Computed minimum optical phonon frequency, minimum direct gap and volume per atom of selected crystals that contain silicon

This table holds calculated minimum optical phonon frequency, minimum direct gap and volume per atom for 9 crystals that contain silicon. The calculations used HSE06 as implemented in the unnamed plane-wave code.

```
crystal          structure  min. optical phonon at Γ (cm⁻¹)  minimum direct gap (eV)  volume per atom (Å³)
HfSiO4            I4_1/amd                           150.98                      7.6                  10.8
Si3N4               P6_3/m                           182.84                      6.0                  10.4
Cd2SiO4             I4/mmm                            97.98                      3.7                  10.4
SiGeSn2O8            I-4m2                           110.58                      3.7                  10.9
Mg2Si         antifluorite                           263.78                      2.5                  21.2
ZnAg2SiSe2S2            C2                            47.61                      2.0                  22.6
Cd2Si2AsP3              C2                            65.30                      1.9                  21.9
ZnAu2SiSe2S2            C2                            39.81                      1.7                  22.6
SiSn                P6_3mc                            38.31                      0.9                  27.1
```

Where the volume per atom is larger, the minimum direct gap is usually smaller. HfSiO4 has a larger volume per atom than Cd2SiO4 (10.8 Å³ against 10.4 Å³). Its minimum direct gap is nevertheless larger: 7.6 eV against 3.7 eV. The volume per atom of HfSiO4 and of SiGeSn2O8 is almost equal, 10.8 Å³ against 10.9 Å³. The minimum direct gap is not: 7.6 eV against 3.7 eV. Of the listed crystals, 3 contain oxygen. Their mean volume per atom is 10.7 Å³, against 21.0 Å³ for the remainder.